**The volume per atom and formation energy of crystals of two elements**

Listed below are the volume per atom and formation energy of 12 crystals of two elements, each of them calculated at the PET-OMAD-S level with UPET.

\begin{tabular}{lrr}
\hline
crystal & volume per atom (Å³) & formation energy (eV/atom) \\
\hline
Cu2Ag (P-3m1) & 13.307 & 0.110 \\
TiNb (R-3m) & 17.358 & 0.167 \\
BP (wurtzite) & 11.556 & -0.428 \\
Si4Ge (C2) & 20.484 & 0.005 \\
CuAu3 (P4/mmm) & 15.570 & -0.031 \\
Si2C (Fd-3m) & 10.983 & 0.546 \\
Si7Ge (Cm) & 20.312 & 0.006 \\
Ru3W (P6\_3/mmc) & 13.862 & -0.083 \\
NbN (P6\_3/mmc) & 10.617 & -1.164 \\
ZrS2 (Pa-3) & 20.561 & -1.348 \\
RbW3 (Fm-3m) & 17.741 & 1.993 \\
MoP (rock salt) & 14.704 & -0.053 \\
\hline
\end{tabular}

In this table, the formation energy and the volume per atom do not appear to be related in any clear way. Within this set, ZrS2 has the largest volume per atom, at 20.561 Å³, whereas NbN has the smallest volume per atom, at 10.617 Å³.